### Computed minimum direct gaps for crystals that contain oxygen

This table brings together 10 crystals that contain oxygen and their minimum direct gaps. The numbers come from PBEsol+D3(BJ) calculations run in VASP. The structures used here come from an earlier relaxation with PBEsol. The mean atomic mass is included for reference and follows from the formula alone.

| crystal | structure | minimum direct gap (eV) | mean atomic mass (u) |
|---|---|---|---|
| Cu2O | Pn-3m | 0.565 | 48 |
| MgZn4O5 | R3m | 0.896 | 37 |
| SnO2 | P3_121 | 1.795 | 50 |
| LaSO | Cmce | 1.927 | 62 |
| Ga2O3 | C2/m | 2.231 | 37 |
| Mg3Zn2O5 | Immm | 2.349 | 28 |
| SiGeO4 | P321 | 3.645 | 27 |
| Ca3AsPO8 | R3m | 4.332 | 27 |
| SiO2 | C222_1 | 5.530 | 20 |
| CsHSO4 | P2_1/c | 5.630 | 33 |

Of all the crystals in the table, CsHSO4 has the largest minimum direct gap at 5.630 eV, while Cu2O has the smallest minimum direct gap at 0.565 eV. As a rule of thumb, the minimum direct gap tends to be smaller where the mean atomic mass is higher. There are exceptions.

Not every crystal fits, though. CsHSO4 has a higher mean atomic mass than SiGeO4 (33 u against 27 u), yet a larger minimum direct gap (5.630 eV against 3.645 eV). LaSO is a further exception. Its mean atomic mass is higher than that of Cu2O (62 u against 48 u), yet its minimum direct gap is larger than that of Cu2O (1.927 eV against 0.565 eV).